## Work function and density of states near the Fermi level of films with (0001) faces

This table covers 8 films with (0001) faces. For each crystal it gives the work function and density of states near the Fermi level. The values come from calculations with r2SCAN, run in GPAW. The crystal structures had been relaxed beforehand with a different method, PBEsol.

```
crystal         crystal structure                     film  work function (eV)  DOS within 0.2 eV of the Fermi level (states/eV per atom)
Pd(0001)                      hcp                    9.1 Å               5.267                                                      2.047
Ta2Co9Mo(0001)               R-3m                   18.4 Å               5.033                                                      0.946
Ru(0001)                      hcp                    8.5 Å               4.989                                                      1.164
Cu(0001)                      hcp                   10.3 Å               4.860                                                      0.337
Ti(0001)                      hcp                   11.5 Å               4.586                                                      1.286
Ag(0001)                      hcp                    9.5 Å               4.495                                                      0.288
Li3Ga2(0001)                 R-3m                   13.8 Å               4.409                                                      0.385
AlGa2Pt2(0001)                  –  10 Å, Al at the surface               4.175                                                      0.186
```

In most cases, the crystal with the larger work function also has the higher density of states near the Fermi level. Compare Ta2Co9Mo(0001) with Ti(0001). The work function is larger for Ta2Co9Mo(0001) (5.033 eV against 4.586 eV). The density of states near the Fermi level is lower for Ta2Co9Mo(0001) (0.946 states/eV per atom against 1.286 states/eV per atom). This runs against the tendency. Pd(0001) has the largest work function in the table, at 5.267 eV. AlGa2Pt2(0001) has the smallest, at 4.175 eV.